**Computed distance to the site's neighbours, maximum gap near the Fermi level and substitution energy across point defects in crystals that contain sulfur**

This table covers 7 point defects in crystals that contain sulfur. It shows distance to the site's neighbours, maximum gap near the Fermi level and substitution energy. Each value is a PBEsol result from GPAW.

| crystal | crystal structure | defect | mean distance to neighbours (Å) | max. gap near the Fermi level (eV) | substitution energy (eV) |
|---|---|---|---|---|---|
| Ge2TeS | Cm | Cu-doped, cell of 32 atoms | 2.9392 | 0.34 | 0.491 |
| ZnAlGaS4 | I-4 | B-doped, cell of 35 atoms | 1.9587 | 2.61 | 3.177 |
| ZrSn3S8 | R-3m | As-doped, cell of 24 atoms | 2.7058 | 0.40 | 1.728 |
| Al2CS | R3m | N-doped, cell of 28 atoms | 1.9793 | 0.98 | −1.990 |
| Mn2SeS | R-3m | I-doped, cell of 28 atoms | 2.9238 | 0.42 | 0.821 |
| MoS2 | – | Fe-doped, sheet, cell of 36 atoms | 2.2735 | 0.68 | 3.125 |
| As2S3 | – | Te-doped, sheet, cell of 20 atoms | 2.6255 | 1.98 | 0.540 |

The largest distance to the site's neighbours belongs to Cu-doped Ge2TeS (2.9392 Å). The smallest distance to the site's neighbours belongs to B-doped ZnAlGaS4 (1.9587 Å). There is a tendency here. Crystals with a larger distance to the site's neighbours mostly show a smaller maximum gap near the Fermi level.

One exception is I-doped Mn2SeS compared with As-doped ZrSn3S8. The distance to the site's neighbours of I-doped Mn2SeS is larger (2.9238 Å against 2.7058 Å). Its maximum gap near the Fermi level, 0.42 eV, is still larger than the 0.40 eV of As-doped ZrSn3S8. By distance to the site's neighbours, B-doped ZnAlGaS4 and N-doped Al2CS are almost equal (1.9587 Å and 1.9793 Å). By maximum gap near the Fermi level, they are not: 2.61 eV against 0.98 eV. All defects here are neutral. Energies refer to atoms exchanged with the pure elements.